**Calculated lattice parameter a and formation energy of crystals of space group P-43m**

SIESTA 5.4.2 was used with optB88-vdW to calculate the lattice parameter a and formation energy of the 7 crystals of space group P-43m tabulated below. Mean atomic masses are included for reference and are derived from the formulae, not from the calculations.

| crystal | a (Å) | formation energy (eV/atom) | mean atomic mass (u) |
|---|---|---|---|
| Al4Sb3P | 6.067 | −0.356 | 63 |
| In4Sb3P | 6.480 | −0.099 | 107 |
| VCu3Se4 | 5.601 | −0.392 | 70 |
| Be4SeS3 | 4.929 | −1.147 | 26 |
| Be4Se3S | 5.112 | −0.926 | 38 |
| Ga4P3N | 5.308 | −0.341 | 48 |
| Ga4PN3 | 4.828 | −0.445 | 44 |

Of the crystals listed, Be4SeS3 has the lowest formation energy (−1.147 eV/atom) and In4Sb3P the highest (−0.099 eV/atom). There is a broad tendency for a higher formation energy to go with a higher mean atomic mass.

One counter-example is Ga4P3N, whose formation energy of −0.341 eV/atom is higher than the −0.392 eV/atom of VCu3Se4. Even so, its mean atomic mass is lower, at 48 u compared with 70 u. Of the crystals in the table, 3 contain selenium. Their mean formation energy is −0.822 eV/atom, whereas the others average −0.310 eV/atom.